For 10 crystals of space group P6/mmm, the density of states near the Fermi level, maximum atomic spin moment and degree of spin polarisation near the Fermi level listed here come from calculations with r2SCAN, carried out in VASP 6.6.1. The structures themselves were not optimized in this step but had already been relaxed with PBEsol.

```
crystal,DOS within 0.2 eV of the Fermi level (states/eV per atom),max. spin moment of an atom (μB),degree of spin polarisation (%)
ThNi5,0.8,0.360,50.86
LaNi5,0.7,0.431,56.37
YNi5,0.7,0.445,51.33
ScNi5,0.7,0.471,51.10
Ni,1.4,0.714,79.36
NaRu3Si2,0.7,0.815,32.32
FeB2,0.6,0.914,49.16
FeGe,0.6,2.174,6.66
LaMn2Ag3,0.6,3.974,19.29
GdNi5,0.7,6.744,46.77
```

As a rule, crystals with a higher degree of spin polarisation near the Fermi level here also have a higher density of states near the Fermi level, though the pattern is not without exceptions. LaNi5 and ThNi5 go against the tendency: LaNi5 has the higher degree of spin polarisation near the Fermi level of the two (56.37 % against 50.86 %), while its density of states near the Fermi level is lower (0.7 states/eV per atom against 0.8 states/eV per atom). Also at odds with the trend are FeB2 and NaRu3Si2. The degree of spin polarisation near the Fermi level of FeB2 is higher (49.16 % against 32.32 % for NaRu3Si2), and yet NaRu3Si2 shows a density of states near the Fermi level of 0.7 states/eV per atom while that of FeB2 is 0.6 states/eV per atom, so it is FeB2 whose density of states near the Fermi level is lower. When only one element changes, down a group of the periodic table, the degree of spin polarisation near the Fermi level rises each time: ScNi5 51.10 %, YNi5 51.33 %, LaNi5 56.37 %. FeGe has the lowest degree of spin polarisation near the Fermi level in the table (6.66 %), and Ni the highest (79.36 %). Averaged over the 6 crystals that contain nickel, the degree of spin polarisation near the Fermi level comes to 55.97 %. The remaining crystals average 26.86 %.